**Nitrogen-doped crystals: maximum gap near the Fermi level and substitution energy**

This table contains 14 nitrogen-doped crystals with their maximum gap near the Fermi level and substitution energy, calculated with PBE in GPAW.

```
crystal    crystal structure                                                              defect  max. gap near the Fermi level (eV)  substitution energy (eV)
SiC                    I-4m2    N-doped, +1% biaxial strain in the (001) plane, cell of 32 atoms                               1.056                    -0.301
Si5SnC6                 P3m1                                           N-doped, cell of 36 atoms                               0.396                     0.187
Zn2SeS                P6_3mc                                           N-doped, cell of 32 atoms                               1.203                     3.259
MgSn2PbO6                 R3                                           N-doped, cell of 30 atoms                               1.153                     4.287
W3MoO12                 Amm2                                           N-doped, cell of 32 atoms                               0.479                     4.605
TaNbO5                  P2/m                                           N-doped, cell of 28 atoms                               0.890                     4.663
RbNaH2O2                  Pm    N-doped, +1% biaxial strain in the (001) plane, cell of 36 atoms                               1.047                     4.814
SnSiO4                C222_1                                           N-doped, cell of 24 atoms                               1.329                     4.841
Ca4P2O                I4/mmm                                           N-doped, cell of 35 atoms                               1.261                     4.900
HfSnO4                  Cmmm                                           N-doped, cell of 24 atoms                               0.977                     5.083
YNbO4                   P2/c                                           N-doped, cell of 24 atoms                               2.066                     5.144
YScTa2O8                  P2                                           N-doped, cell of 24 atoms                               2.676                     5.322
HfTiO4                 I-4m2                                           N-doped, cell of 30 atoms                               1.489                     5.487
ZrO2                    Ccce  N-doped, −3.6% biaxial strain in the (110) plane, cell of 24 atoms                               2.574                     5.585
```

Substitution energy ranges from -0.301 eV for N-doped SiC to 5.585 eV for N-doped ZrO2. Substitution energy and maximum gap near the Fermi level tend to rise together across the table. N-doped W3MoO12 departs from the tendency relative to N-doped SiC: substitution energy 4.605 eV against -0.301 eV, maximum gap near the Fermi level 0.479 eV against 1.056 eV. Its maximum gap near the Fermi level is thus smaller although its substitution energy is higher. The tendency also fails for N-doped HfSnO4 relative to N-doped Zn2SeS. With substitution energy values of 5.083 eV and 3.259 eV, N-doped HfSnO4 has the higher substitution energy, whereas its maximum gap near the Fermi level of 0.977 eV is smaller than the value of 1.203 eV for N-doped Zn2SeS.

Defect energies are for neutral defects, with atoms exchanged with the pure elements.